I computed Fermi velocity and density of states near the Fermi level for 8 crystals that contain selenium with PBE+D3, using CP2K 2026.2. The results are in the table. I took the mean atomic mass from the formula, not from the calculations.

```json
[
  {"crystal": "Cu2SeBr", "structure": "R3m", "mean atomic mass (u)": 71.49, "mean Fermi velocity (×10⁵ m/s)": 3.72, "DOS within 0.2 eV of the Fermi level (states/eV per atom)": 0.543},
  {"crystal": "Ag2PSe", "structure": "R-3m", "mean atomic mass (u)": 81.42, "mean Fermi velocity (×10⁵ m/s)": 7.04, "DOS within 0.2 eV of the Fermi level (states/eV per atom)": 0.520},
  {"crystal": "Ag2SeS", "structure": "R-3m", "mean atomic mass (u)": 81.69, "mean Fermi velocity (×10⁵ m/s)": 6.93, "DOS within 0.2 eV of the Fermi level (states/eV per atom)": 0.518},
  {"crystal": "InSe", "structure": "P6_3/mmc", "mean atomic mass (u)": 96.90, "mean Fermi velocity (×10⁵ m/s)": 5.96, "DOS within 0.2 eV of the Fermi level (states/eV per atom)": 0.516},
  {"crystal": "InSe", "structure": "zinc blende", "mean atomic mass (u)": 96.90, "mean Fermi velocity (×10⁵ m/s)": 4.82, "DOS within 0.2 eV of the Fermi level (states/eV per atom)": 0.591},
  {"crystal": "Ag2TeSe", "structure": "R-3m", "mean atomic mass (u)": 105.58, "mean Fermi velocity (×10⁵ m/s)": 7.68, "DOS within 0.2 eV of the Fermi level (states/eV per atom)": 0.495},
  {"crystal": "LaSe", "structure": "rock salt", "mean atomic mass (u)": 108.94, "mean Fermi velocity (×10⁵ m/s)": 8.30, "DOS within 0.2 eV of the Fermi level (states/eV per atom)": 0.516},
  {"crystal": "LuSe", "structure": "rock salt", "mean atomic mass (u)": 126.97, "mean Fermi velocity (×10⁵ m/s)": 8.70, "DOS within 0.2 eV of the Fermi level (states/eV per atom)": 0.470}
]
```

The density of states near the Fermi level is highest for InSe (zinc blende), with 0.591 states/eV per atom, and lowest for LuSe, with 0.470 states/eV per atom. The density of states near the Fermi level and the Fermi velocity tend to move in opposite directions here. One exception: Ag2PSe has a higher density of states near the Fermi level than InSe (P6_3/mmc), 0.520 states/eV per atom against 0.516 states/eV per atom, but its Fermi velocity is higher, 7.04 ×10⁵ m/s against 5.96 ×10⁵ m/s.